**Calculated values of maximum atomic spin moments across crystals of four elements**

For 10 crystals of four elements, we report the maximum atomic spin moments as obtained from calculations with LDA, run in Quantum ESPRESSO 7.5. The calculations start from crystal structures that had previously been relaxed with PBE+D3(BJ). Unlike the other columns, the mean atomic mass is not calculated in these runs. It is derived from the formula alone.

\begin{tabular}{lrrr}
\hline
crystal & structure & mean atomic mass (u) & max. spin moment of an atom (μB) \\
\hline
Hf2VSnSe8 & P-3m1 & 96.5 & 1.2 \\
VPtSe3S & Pm & 85.8 & 0.9 \\
Ti2VSnSe8 & P-3m1 & 74.8 & 0.0 \\
V3ReSe4S4 & P-6m2 & 65.3 & 0.5 \\
TaReW2S8 & P-6m2 & 82.6 & 0.0 \\
ReW3Se2S6 & P3m1 & 90.7 & 0.0 \\
Nb2VWS8 & P3m1 & 56.4 & 0.4 \\
VAlAs2I2 & Cm & 80.3 & 0.5 \\
VW2MoSe8 & P3m1 & 95.5 & 0.1 \\
ReMoSe2S2 & P-6m2 & 84.0 & 0.0 \\
\hline
\end{tabular}

In this table, the maximum atomic spin moment and the mean atomic mass show no clear relation to each other.